## Computed values for films with (100) faces: density of states near the Fermi level and work function

For 8 films with (100) faces, we collect here the density of states near the Fermi level and work function as calculated with PW91 using SIESTA 5.4.2. The crystal structures had been relaxed beforehand with PBEsol.

<table>
<tr><th>crystal</th><th>crystal structure</th><th>film</th><th>DOS within 0.2 eV of the Fermi level (states/eV per atom)</th><th>work function (eV)</th></tr>
<tr><td>PdPt4(100)</td><td>C2/m</td><td>8.0 Å</td><td>1.75</td><td>5.416</td></tr>
<tr><td>BaRh2AsP(100)</td><td>I4mm</td><td>5.9 Å</td><td>0.69</td><td>3.537</td></tr>
<tr><td>TiSi(100)</td><td>Pnma</td><td>9.7 Å</td><td>0.54</td><td>2.693</td></tr>
<tr><td>WSO(100)</td><td>Cmmm</td><td>13.8 Å</td><td>0.62</td><td>4.761</td></tr>
<tr><td>WMoO4(100)</td><td>Cmmm</td><td>3.5 Å</td><td>0.84</td><td>5.688</td></tr>
<tr><td>PtIrSiGe(100)</td><td>Pmn2_1</td><td>5.4 Å</td><td>0.41</td><td>4.660</td></tr>
<tr><td>InNi2Bi(100)</td><td>Pmn2_1</td><td>4.0 Å</td><td>0.82</td><td>3.900</td></tr>
<tr><td>VO2(100)</td><td>P4_2/mnm</td><td>6.8 Å</td><td>0.38</td><td>5.704</td></tr>
</table>

Knowing the work function of a crystal here tells us little about its density of states near the Fermi level. The largest work function in the table belongs to VO2(100) (5.704 eV), and the smallest to TiSi(100) (2.693 eV). Taken as a group, the 3 crystals that contain oxygen show a mean work function of 5.384 eV. For the remaining crystals the mean is 4.041 eV.